Each of the 11 point defects in crystals that contain aluminium in the table has been treated with MACE-MPA-0 in MACE, and the outward shift of the neighbours and defect formation energy given there are the results of these calculations.

| crystal | crystal structure | defect | mean outward shift of neighbours (Å) | defect formation energy (eV) |
|---|---|---|---|---|
| AlGa5N6 | P3m1 | Al vacancy, cell of 47 atoms | 0.211 | 8.3 |
| TaNbAl2O8 | Pnc2 | Al vacancy (site 2 of 2), cell of 47 atoms | 0.181 | 11.4 |
| ScAl2InO6 | R3 | In-on-Al antisite (site 1 of 2), cell of 40 atoms | 0.181 | 4.3 |
| AlBiO3 | R3c | Bi vacancy, cell of 39 atoms | 0.117 | 4.5 |
| Al2Ga2As3P | P3m1 | As-on-Al antisite (next to 1 As and 3 P), cell of 32 atoms | 0.092 | 2.1 |
| ZnAl2O4 | spinel | Zn vacancy, cell of 27 atoms | 0.084 | 6.2 |
| AlN | I4/mmm | Al vacancy, −2% biaxial strain in the (001) plane, cell of 31 atoms | 0.079 | 4.8 |
| Ga3AlN4 | Cmm2 | Ga-on-Al antisite, +1% biaxial strain in the (110) plane, cell of 32 atoms | 0.052 | 1.9 |
| ZrAl6W | C2/m | Zr-on-Al antisite (next to 8 Al, 3 W and 1 Zr), +1% biaxial strain in the (001) plane, cell of 24 atoms | 0.045 | 1.2 |
| TiNbAl5Cu | P4/mmm | Al-on-Ti antisite, cell of 32 atoms | 0.015 | 1.0 |
| Al6CoNiRu4 | Cmmm | Al vacancy (8-fold site), cell of 35 atoms | -0.061 | 3.6 |

Within this set, the Al vacancy in TaNbAl2O8 shows the highest defect formation energy and the Al-on-Ti antisite in TiNbAl5Cu the lowest. Where the defect formation energy is higher, the outward shift of the neighbours is usually larger too. Counter to this trend, the defect formation energy of the Zn vacancy in ZnAl2O4 (6.2 eV) is higher than that of the In-on-Al antisite in ScAl2InO6 (4.3 eV), and yet the outward shift of the neighbours of the Zn vacancy in ZnAl2O4 (0.084 Å) is smaller than that of the In-on-Al antisite in ScAl2InO6 (0.181 Å). Taken together, the 4 crystals that contain oxygen reach a mean defect formation energy of 6.6 eV. For the remaining crystals the mean is 3.3 eV. Here the defects carry no charge, and the energies assume that atoms are exchanged with the pure elements.